We report here the outward shift of the neighbours and defect formation energy of 13 point defects in crystals that contain aluminium, each calculated with MACE-MPA-0 in MACE.

```json
[
  {"crystal": "AlGa5P6", "crystal structure": "Pm", "defect": "Ga vacancy (site 4 of 5), cell of 23 atoms", "mean outward shift of neighbours (Å)": -0.16, "defect formation energy (eV)": 2.83},
  {"crystal": "AlBN2", "crystal structure": "P3m1", "defect": "N vacancy (next to 1 B), −1% biaxial strain in the (0001) plane, cell of 35 atoms", "mean outward shift of neighbours (Å)": 0.06, "defect formation energy (eV)": 3.90},
  {"crystal": "AlGa7Sb2P6", "crystal structure": "Pm", "defect": "Sb-on-Ga antisite (site 6 of 7), cell of 32 atoms", "mean outward shift of neighbours (Å)": 0.20, "defect formation energy (eV)": 1.60},
  {"crystal": "Al2PN", "crystal structure": "P3m1", "defect": "Al vacancy (3-fold site), cell of 35 atoms", "mean outward shift of neighbours (Å)": 0.48, "defect formation energy (eV)": 2.61},
  {"crystal": "Li3Al2GaO6", "crystal structure": "C2/m", "defect": "O vacancy (site 2 of 2), cell of 47 atoms", "mean outward shift of neighbours (Å)": 0.04, "defect formation energy (eV)": 6.60},
  {"crystal": "Mo2AlN", "crystal structure": "P6_3/mmc", "defect": "Al-on-Mo antisite, cell of 32 atoms", "mean outward shift of neighbours (Å)": -0.03, "defect formation energy (eV)": -1.05},
  {"crystal": "Al3SbAs2", "crystal structure": "Imm2", "defect": "Sb vacancy, cell of 29 atoms", "mean outward shift of neighbours (Å)": -0.51, "defect formation energy (eV)": 2.76},
  {"crystal": "AlGaIn2S6", "crystal structure": "R3", "defect": "Ga-on-In antisite (site 1 of 2), cell of 30 atoms", "mean outward shift of neighbours (Å)": -0.10, "defect formation energy (eV)": 0.17},
  {"crystal": "InAlN2", "crystal structure": "P3m1", "defect": "In-on-Al antisite, cell of 36 atoms", "mean outward shift of neighbours (Å)": 0.21, "defect formation energy (eV)": 2.62},
  {"crystal": "GaAlP2", "crystal structure": "P-4m2", "defect": "Ga-on-P antisite, cell of 32 atoms", "mean outward shift of neighbours (Å)": 0.06, "defect formation energy (eV)": 1.98},
  {"crystal": "TaNbAl6", "crystal structure": "P4/mmm", "defect": "Al vacancy (next to 8 Al, 2 Nb and 2 Ta), cell of 31 atoms", "mean outward shift of neighbours (Å)": -0.04, "defect formation energy (eV)": 2.16},
  {"crystal": "AlGaIn2As4", "crystal structure": "R3m", "defect": "Ga-on-Al antisite, cell of 32 atoms", "mean outward shift of neighbours (Å)": 0.02, "defect formation energy (eV)": 0.25},
  {"crystal": "AlGa2In2As5", "crystal structure": "R3m", "defect": "As-on-Ga antisite (site 2 of 2), cell of 40 atoms", "mean outward shift of neighbours (Å)": 0.07, "defect formation energy (eV)": 1.59}
]
```

Within this set, the outward shift of the neighbours shows no evident dependence on the defect formation energy. Averaged over the 4 crystals that contain nitrogen, the outward shift of the neighbours is 0.18 Å. The remaining ones average −0.05 Å. At 0.48 Å, the outward shift of the neighbours of the Al vacancy in Al2PN is the largest in the table. That of the Sb vacancy in Al3SbAs2, −0.51 Å, is the smallest. For the neutral defects studied, energies are given relative to the pure elements, with which atoms are exchanged.